Calculations with PBE in Quantum ESPRESSO 7.5 gave the densities of states at the Fermi level shown below for 15 crystals of two elements. The geometries used here come from an earlier relaxation with PBEsol. Mean atomic mass is derived from the formula, not from the calculations.

```
crystal,mean atomic mass (u),DOS at the Fermi level (states/eV per atom)
Ge7Pb (P3m1),89.5,0.15
NiSi (Pmmn),43.4,0.27
TaSi2 (Fddd),79.0,0.31
TiSi2 (Fddd),34.7,0.38
TaSi2 (P6/mmm),79.0,0.40
AuSi4 (Ccce),61.9,0.40
Al3Sn (C2/m),49.9,0.44
NiSi (P6_3/mmc),43.4,0.47
SnPb3 (C2/m),185.1,0.51
RuO2 (rutile),44.4,0.57
RuO2 (I4_1/amd),44.4,0.69
MnNi (CsCl type),56.8,0.78
NiCu (P4/nmm),61.1,1.28
CoRh (Amm2),80.9,1.37
FeNi (CsCl type),57.3,1.52
```

Sorting by mean atomic mass gives no clear ordering of the density of states at the Fermi level.